# Point defects in crystals that contain germanium: distance to the site's neighbours and change in volume per atom

Calculated distance to the site's neighbours and change in volume per atom of 13 point defects in crystals that contain germanium are given below. Method: SevenNet-l3i5. Program: SevenNet 0.13.0.

```
crystal      crystal structure                      defect  mean distance to neighbours (Å)  change in volume (%)
Si9Ge5                     R3m                    11.1% Sb                           2.7033                   5.9
Ge3N4                    I-43d   O-doped, cell of 28 atoms                           1.9794                   2.5
SiGe                        Cm  In-doped, cell of 30 atoms                           2.6004                   2.4
Si2GeSnO8                   Pm                     12.5% N                           1.8314                   2.0
Ag2GeS3                 Cmc2_1  In-doped, cell of 36 atoms                           2.4994                   1.3
PdPt3Si2Ge2                 Pm  Ga-doped, cell of 32 atoms                           2.6968                   0.4
Co4Si3Ge                    R3  Fe-doped, cell of 32 atoms                           2.5745                   0.0
SiGe13                     R3m                    2.56% Ga                           2.4700                   0.0
FeCo2Ge                Heusler  Al-doped, cell of 32 atoms                           2.4781                  −0.1
Ta2NbGe6                  C222   W-doped, cell of 36 atoms                           2.7853                  −0.6
Ge3As4                    P31c   O-doped, cell of 28 atoms                           2.0221                  −1.2
MgGeAs2                  I-42d  Ni-doped, cell of 32 atoms                           2.3073                  −2.0
Si2Ge                    P-3m1   C-doped, cell of 24 atoms                           2.0399                  −4.3
```

For these crystals, change in volume per atom and distance to the site's neighbours are not related in any evident way. The largest distance to the site's neighbours belongs to W-doped Ta2NbGe6, at 2.7853 Å. The smallest belongs to Si2GeSnO8 with 12.5% N, at 1.8314 Å.